The table lists 8 crystals of space group P-43m that contain carbon together with their band gaps, calculated with PBEsol in VASP 6.6.1. The mean atomic mass is determined by the formula alone and requires no calculation.

```json
[
  {"crystal": "Si3SnC4", "mean atomic mass (u)": 31.38, "band gap (eV)": 1.688},
  {"crystal": "Ta4GeC3", "mean atomic mass (u)": 104.06, "band gap (eV)": 0.000},
  {"crystal": "Si3PbC4", "mean atomic mass (u)": 42.44, "band gap (eV)": 2.017},
  {"crystal": "GeSn3C4", "mean atomic mass (u)": 59.60, "band gap (eV)": 1.234},
  {"crystal": "Sn7C", "mean atomic mass (u)": 105.37, "band gap (eV)": 0.000},
  {"crystal": "Si3GeC4", "mean atomic mass (u)": 25.62, "band gap (eV)": 1.523},
  {"crystal": "HfTa3C4", "mean atomic mass (u)": 96.17, "band gap (eV)": 0.000},
  {"crystal": "Ti4Ge3C", "mean atomic mass (u)": 52.67, "band gap (eV)": 0.000}
]
```

Along Si3GeC4 1.523 eV, Si3SnC4 1.688 eV, Si3PbC4 2.017 eV, where only one element changes by descending one group of the periodic table, the band gap increases at every step. Crystals with a higher mean atomic mass tend to have a smaller band gap. An exception is Si3PbC4 compared with Si3GeC4. Although Si3PbC4 has the higher mean atomic mass, 42.44 u against 25.62 u, its band gap of 2.017 eV is larger than the 1.523 eV of Si3GeC4. A mean band gap of 1.743 eV is found for the 3 crystals that contain silicon, and one of 0.247 eV for the rest.